# Crystals of two elements: density of states near the Fermi level and Fermi velocity

The following table collects density of states near the Fermi level and Fermi velocity for 13 crystals of two elements. These are calculated values, obtained with PW91 using FLEUR MaX-R8.1. Before these calculations, the structures had been relaxed with another method, PBEsol. The mean atomic mass in the table is not a result of the calculations. It follows directly from the formula.

```json
[
  {"crystal": "Co2Pd", "structure": "Immm", "DOS within 0.2 eV of the Fermi level (states/eV per atom)": 1.10, "mean Fermi velocity (×10⁵ m/s)": 2.884, "mean atomic mass (u)": 74.76},
  {"crystal": "RhMo", "structure": "WC type", "DOS within 0.2 eV of the Fermi level (states/eV per atom)": 0.94, "mean Fermi velocity (×10⁵ m/s)": 4.883, "mean atomic mass (u)": 99.43},
  {"crystal": "FeCu", "structure": "R-3m", "DOS within 0.2 eV of the Fermi level (states/eV per atom)": 0.88, "mean Fermi velocity (×10⁵ m/s)": 3.698, "mean atomic mass (u)": 59.70},
  {"crystal": "RuSi2", "structure": "fluorite", "DOS within 0.2 eV of the Fermi level (states/eV per atom)": 0.75, "mean Fermi velocity (×10⁵ m/s)": 5.563, "mean atomic mass (u)": 52.41},
  {"crystal": "TiCu", "structure": "P4/nmm", "DOS within 0.2 eV of the Fermi level (states/eV per atom)": 0.60, "mean Fermi velocity (×10⁵ m/s)": 3.831, "mean atomic mass (u)": 55.71},
  {"crystal": "NbW", "structure": "Cmmm", "DOS within 0.2 eV of the Fermi level (states/eV per atom)": 0.58, "mean Fermi velocity (×10⁵ m/s)": 7.936, "mean atomic mass (u)": 138.37},
  {"crystal": "WN", "structure": "WC type", "DOS within 0.2 eV of the Fermi level (states/eV per atom)": 0.50, "mean Fermi velocity (×10⁵ m/s)": 7.154, "mean atomic mass (u)": 98.92},
  {"crystal": "MoN", "structure": "NiAs type", "DOS within 0.2 eV of the Fermi level (states/eV per atom)": 0.46, "mean Fermi velocity (×10⁵ m/s)": 6.972, "mean atomic mass (u)": 54.98},
  {"crystal": "CuS", "structure": "P4_2/mmc", "DOS within 0.2 eV of the Fermi level (states/eV per atom)": 0.39, "mean Fermi velocity (×10⁵ m/s)": 6.289, "mean atomic mass (u)": 47.80},
  {"crystal": "AlAg", "structure": "R-3m", "DOS within 0.2 eV of the Fermi level (states/eV per atom)": 0.35, "mean Fermi velocity (×10⁵ m/s)": 9.441, "mean atomic mass (u)": 67.43},
  {"crystal": "NbB2", "structure": "P6/mmm", "DOS within 0.2 eV of the Fermi level (states/eV per atom)": 0.34, "mean Fermi velocity (×10⁵ m/s)": 8.196, "mean atomic mass (u)": 38.18},
  {"crystal": "Ag3Sn", "structure": "Fm-3m", "DOS within 0.2 eV of the Fermi level (states/eV per atom)": 0.22, "mean Fermi velocity (×10⁵ m/s)": 11.550, "mean atomic mass (u)": 110.58},
  {"crystal": "LuH2", "structure": "fluorite", "DOS within 0.2 eV of the Fermi level (states/eV per atom)": 0.19, "mean Fermi velocity (×10⁵ m/s)": 7.154, "mean atomic mass (u)": 59.00}
]
```

The Fermi velocity and the density of states near the Fermi level tend to move in opposite directions: where the Fermi velocity is higher, the density of states near the Fermi level is mostly lower. NbW and CuS are one example that goes against this tendency. NbW has the higher Fermi velocity (7.936 ×10⁵ m/s against 6.289 ×10⁵ m/s), but its density of states near the Fermi level is higher: 0.58 states/eV per atom against 0.39 states/eV per atom.

Of all the crystals listed, Ag3Sn has the highest Fermi velocity, at 11.550 ×10⁵ m/s. The lowest Fermi velocity belongs to Co2Pd, at 2.884 ×10⁵ m/s. If we take the 3 crystals that contain copper, their mean Fermi velocity is 4.606 ×10⁵ m/s. For the remaining crystals it is 7.173 ×10⁵ m/s.